### Crystals that contain titanium compared by density, density of states near the Fermi level, formation energy and mean nearest-neighbour distance

We start from 12 crystals that contain titanium. For each of them the table gives the density, density of states near the Fermi level, formation energy and mean nearest-neighbour distance, calculated at the LDA level with VASP.

```
crystal     structure  density (g/cm³)  DOS within 0.2 eV of the Fermi level (states/eV per atom)  formation energy (eV/atom)  mean nearest-neighbour distance (Å)
Ti2TaAg3       P4/mmm             10.4                                                        1.0                      0.1130                                2.748
TiNb2Cu6Pt       P4mm             10.3                                                        0.8                     -0.0827                                2.536
TiTaSi2          Pmm2              8.0                                                        0.4                     -0.4575                                2.634
Ti2CuPt          P4mm             10.3                                                        0.6                     -0.4996                                2.590
CsTiSeS          Pmm2              3.9                                                        0.9                     -1.0646                                2.573
TiMoN          I4_1md              7.6                                                        0.8                     -1.1304                                2.033
TiSnTeO2         Pmm2              5.7                                                        0.1                     -1.6111                                2.189
Ti2N         I4_1/amd              5.0                                                        0.4                     -1.6232                                2.016
HfTi3N4         P-6m2              8.1                                                        0.3                     -2.0629                                2.121
TiO              C2/m              5.2                                                        0.4                     -2.9744                                2.003
Ba2TiMnO6      P4/mmm              6.6                                                        0.2                     -3.0104                                2.093
TiNbO4          I-4m2              4.8                                                        0.6                     -3.1825                                1.974
```

No crystal in the table exceeds Ti2TaAg3 in formation energy (0.1130 eV/atom), and none falls below TiNbO4 (-3.1825 eV/atom). Crystals with a larger mean nearest-neighbour distance mostly have a higher formation energy as well, although this is a tendency rather than a strict rule. Compare Ti2CuPt with TiNb2Cu6Pt. Although Ti2CuPt has the larger mean nearest-neighbour distance of the two (2.590 Å against 2.536 Å), its formation energy of -0.4996 eV/atom is lower than the -0.0827 eV/atom of TiNb2Cu6Pt. HfTi3N4 and TiMoN likewise do not follow the pattern, because HfTi3N4 combines the larger mean nearest-neighbour distance (2.121 Å versus 2.033 Å) with a formation energy that is lower (-2.0629 eV/atom versus -1.1304 eV/atom). Although TiMoN and TiO agree closely in mean nearest-neighbour distance (2.033 Å and 2.003 Å), the formation energy of TiMoN is -1.1304 eV/atom and that of TiO is -2.9744 eV/atom. If we take only the 4 crystals that contain oxygen, we find a mean formation energy of -2.6946 eV/atom, compared with -0.8510 eV/atom for all others.